**Point defects in crystals that contain gallium: change in volume per atom and distance to the site's neighbours**

For 10 point defects in crystals that contain gallium, we collect here the change in volume per atom and distance to the site's neighbours as obtained from r2SCAN calculations carried out in VASP 6.6.1.

| crystal | crystal structure | defect | change in volume (%) | mean distance to neighbours (Å) |
|---|---|---|---|---|
| GaIn2Sb2As | Imm2 | 25% Cd | −1.3 | 2.762 |
| Al2GaIn3Sb3As3 | Cm | 16.7% Ge | −1.0 | 2.603 |
| Al3Ga2P5 | R3m | 25% Si | −0.8 | 2.297 |
| Ga2B3N5 | Cm | Al-doped, cell of 30 atoms | −0.6 | 1.842 |
| GaInSb2 | R3m | Zn-doped, −1.5% biaxial strain in the (0001) plane, cell of 28 atoms | 0.1 | 2.641 |
| AlGa2SbAs2 | Cm | 25% Ge | 0.3 | 2.447 |
| LiGaTe2 | I-42d | Cd-doped, cell of 40 atoms | 0.7 | 2.814 |
| Ti2GaN | P6_3/mmc | 25% C | 1.4 | 2.094 |
| AlGa2As3 | Cmc2_1 | Te-doped, cell of 24 atoms | 3.1 | 2.699 |
| GaAlAs2 | R3m | 25% Sn | 4.7 | 2.740 |

At one end of the range stands Cd-doped LiGaTe2, with a distance to the site's neighbours of 2.814 Å, and at the other Al-doped Ga2B3N5, with 1.842 Å. There is no evident connection here between the distance to the site's neighbours and the change in volume per atom. Although the distance to the site's neighbours of GaIn2Sb2As with 25% Cd (2.762 Å) is close to that of GaAlAs2 with 25% Sn (2.740 Å), the change in volume per atom is quite different: −1.3 % for GaIn2Sb2As with 25% Cd against 4.7 % for GaAlAs2 with 25% Sn. Averaged over the 5 crystals that contain arsenic, the distance to the site's neighbours is 2.650 Å, while the remaining crystals average 2.338 Å.